Calculated values for films with (100) faces that contain sulfur: ionisation energy and minimum direct gap

The table that follows gives calculated values of ionisation energy and minimum direct gap for 11 films with (100) faces that contain sulfur. All calculations were run in the unnamed plane-wave code with HISS. Before these calculations, all structures were relaxed with HSE06.

```
crystal          crystal structure    film  ionisation energy (eV)  minimum direct gap (eV)
GaAg2BS4(100)                  I-4  13.7 Å                     6.7                      2.8
InAg2BS4(100)                  I-4   8.3 Å                     6.2                      3.0
Pb7Se2S5(100)                 C2/m   8.2 Å                     5.3                      1.9
CdHg2Se2S(100)              Cmc2_1   6.4 Å                     6.7                      2.7
AlAgHg2S4(100)               I-42m   5.8 Å                     7.4                      3.7
SrS3(100)                     Aea2  16.9 Å                     5.4                      2.7
Cd3Hg2SeS4(100)              I-4m2   4.2 Å                     6.3                      2.6
Ag2GeTeS2(100)                Imm2   6.2 Å                     6.1                      1.9
BeAg2SnS4(100)                 I-4  14.1 Å                     6.4                      2.9
Mg2CdSeS2(100)              Cmc2_1  18.5 Å                     7.1                      4.0
Ag3AsS4(100)                Pmn2_1  15.5 Å                     6.8                      2.7
```

Crystals with a higher ionisation energy tend to have a larger minimum direct gap as well. The tendency is not without exceptions. Thus Ag3AsS4(100) has a higher ionisation energy than InAg2BS4(100) (6.8 eV against 6.2 eV), yet its minimum direct gap is smaller: 2.7 eV compared with 3.0 eV.